# The mean nearest-neighbour distance and surface energy of films that contain copper

Each row of the table is one of 19 films that contain copper. The mean nearest-neighbour distance and surface energy are given for each. The calculations used PET-OMAD-S and were run in UPET 0.3.1.

\begin{tabular}{lrrrr}
\hline
crystal & crystal structure & film & mean nearest-neighbour distance (Å) & surface energy (J/m²) \\
\hline
CuSe2(010) & Pnnm & 9.2 Å & 2.4090 & 0.2 \\
CuAgAs2S2(100) & Pmn2\_1 & 5.8 Å & 2.2533 & 0.3 \\
Cu2IN(100) & I-4m2 & 3.5 Å & 1.9429 & 0.4 \\
CuAuSb2(10-10) & P-3m1 & 11.1 Å & 2.6441 & 0.5 \\
SrMgCuSb2(11-20) & P3m1 & 4.4 Å & 2.7017 & 0.5 \\
CuAu5Sn6(10-10) & P-3m1 & 3.7 Å & 2.7093 & 0.6 \\
InCuAg2(11-20) & P3m1 & 8.9 Å & 2.5905 & 0.7 \\
CuO(101) & P4\_2/mmc & 10.1 Å & 1.8658 & 0.7 \\
Cu2AgSn2(100) & C2/m & 3.9 Å & 2.6540 & 0.8 \\
CuSn(10-10) & NiAs type & 3.6 Å & 2.5357 & 0.8 \\
CuAuSn2(11-20) & P-3m1 & 8.6 Å & 2.6367 & 0.9 \\
Cu2AuPdSn2(100) & I4mm & 8.0 Å & 2.6059 & 1.0 \\
Al3Cu2(0001) & P-3m1 & 10.1 Å & 2.4810 & 1.2 \\
LaCu2Si2(100) & I4/mmm & 8.2 Å & 2.4876 & 1.3 \\
InCuO2(10-10) & R-3m & 4.8 Å & 1.8670 & 1.5 \\
Al4CuPt(100) & I422 & 12.1 Å & 2.5158 & 1.5 \\
CuIr2(101) & I4/mcm & 8.8 Å & 2.4604 & 1.7 \\
Ti2AlCu(110) & Pmmm & 9.3 Å & 2.6296 & 1.8 \\
CuW(110) & P4/mmm & 11.2 Å & 2.5562 & 2.7 \\
\hline
\end{tabular}

In this table, knowing the surface energy of a crystal tells you little about its mean nearest-neighbour distance. The two are not clearly linked. In this set, CuW(110) has the highest surface energy: 2.7 J/m². CuSe2(010) lies at the other end, with 0.2 J/m².